Table of maximum zone-centre phonon frequency without LO shift, Young's modulus and Debye temperature for crystals of space group P2/m

I ran PET-OMat-S calculations in UPET 0.3.1 for 10 crystals of space group P2/m, and the table gives their maximum zone-centre phonon frequency without LO shift, Young's modulus and Debye temperature.

| crystal | max. phonon at Γ, no LO shift (cm⁻¹) | Young's modulus (GPa) | elastic Debye temperature (K) |
|---|---|---|---|
| Pb3SeS2 | 204.4 | 64 | 199 |
| GaAlSb2 | 364.9 | 63 | 246 |
| FeCoPd2 | 255.3 | 178 | 363 |
| Co2NiRuSi8 | 364.2 | 133 | 435 |
| In2NiAu | 209.6 | 78 | 210 |
| Ti4Si3Ge | 373.2 | 142 | 451 |
| NiCu2Ag | 257.0 | 132 | 326 |
| InAgAu2Sn4 | 159.4 | 19 | 100 |
| FeNiPd2 | 280.1 | 218 | 412 |
| InCuAu2Sn4 | 177.1 | 27 | 122 |

The highest maximum zone-centre phonon frequency without LO shift in the table belongs to Ti4Si3Ge (373.2 cm⁻¹), the lowest to InAgAu2Sn4 (159.4 cm⁻¹). Crystals with a higher Debye temperature mostly have a higher maximum zone-centre phonon frequency without LO shift as well. The tendency does not hold for FeCoPd2 and GaAlSb2. With 363 K against 246 K, FeCoPd2 has the higher Debye temperature, but its maximum zone-centre phonon frequency without LO shift, 255.3 cm⁻¹, is lower than that of GaAlSb2, 364.9 cm⁻¹.